Table of density and effective hole mass for crystals of three elements

This page collects density and effective hole mass for 12 crystals of three elements. All values come from r2SCAN calculations in VASP.

| crystal | density (g/cm³) | hole mass (mₑ) |
|---|---|---|
| TaAgO3 (R-3c) | 9.204 | 1.8 |
| Zn5HgS6 (P3m1) | 4.850 | 0.6 |
| Zr3TiO8 (I-42m) | 5.607 | 1.7 |
| Al3Ga2As5 (R3m) | 4.330 | 0.2 |
| Al3GaC3 (Pm) | 3.806 | 0.6 |
| Si3GeO8 (P3) | 2.441 | 1.9 |
| NbTlPt (half-Heusler) | 13.138 | 0.2 |
| LuGaO3 (P6_3/mmc) | 8.092 | 1.2 |
| TaTlO3 (Fd-3m) | 9.464 | 0.8 |
| Al2GaSb3 (I-4m2) | 4.611 | 0.2 |
| Cd6Te5Se (Cm) | 5.635 | 0.3 |
| NbCoSi (half-Heusler) | 6.822 | 0.6 |

Of all crystals in the table, NbTlPt has the highest density (13.138 g/cm³) and Si3GeO8 the lowest (2.441 g/cm³). Sorting by effective hole mass does not bring the density values into any clear order. A mean density of 4.249 g/cm³ holds for the 3 crystals that contain aluminium, against 7.250 g/cm³ for the remaining ones.